Elastic constant C12, entropy at 298 K, linear thermal expansion coefficient at 300 K and Debye temperature of crystals of four elements

Below, 6 crystals of four elements are compared by their elastic constant C12, entropy at 298 K, linear thermal expansion coefficient at 300 K and Debye temperature. Every entry is a calculated result, obtained with PET-OMAD-S in UPET 0.3.1.

```json
[
  {"crystal": "Zr2TaC2N", "structure": "P-3m1", "C12 (GPa)": 141, "entropy at 298 K (J/(K·mol of atoms))": 18.41, "linear thermal expansion at 300 K (×10⁻⁶/K)": 5.56, "elastic Debye temperature (K)": 590},
  {"crystal": "YNi2B2C", "structure": "I4/mmm", "C12 (GPa)": 127, "entropy at 298 K (J/(K·mol of atoms))": 18.72, "linear thermal expansion at 300 K (×10⁻⁶/K)": 6.37, "elastic Debye temperature (K)": 567},
  {"crystal": "Al2InAs2N", "structure": "I-4m2", "C12 (GPa)": 63, "entropy at 298 K (J/(K·mol of atoms))": 27.56, "linear thermal expansion at 300 K (×10⁻⁶/K)": 5.40, "elastic Debye temperature (K)": 334},
  {"crystal": "TiTaRuW", "structure": "F-43m", "C12 (GPa)": 166, "entropy at 298 K (J/(K·mol of atoms))": 31.93, "linear thermal expansion at 300 K (×10⁻⁶/K)": 7.16, "elastic Debye temperature (K)": 325},
  {"crystal": "Ba2WMoO8", "structure": "I-4", "C12 (GPa)": 55, "entropy at 298 K (J/(K·mol of atoms))": 25.95, "linear thermal expansion at 300 K (×10⁻⁶/K)": 13.57, "elastic Debye temperature (K)": 271},
  {"crystal": "LiIn2AgTe4", "structure": "I-4", "C12 (GPa)": 26, "entropy at 298 K (J/(K·mol of atoms))": 43.64, "linear thermal expansion at 300 K (×10⁻⁶/K)": 12.38, "elastic Debye temperature (K)": 168}
]
```

The table shows a tendency for the elastic constant C12 to grow as the Debye temperature grows. The tendency does not hold for YNi2B2C and TiTaRuW: YNi2B2C has the higher Debye temperature, 567 K against 325 K, but a lower elastic constant C12, 127 GPa against 166 GPa. The elastic constant C12 ranges from 26 GPa for LiIn2AgTe4 to 166 GPa for TiTaRuW.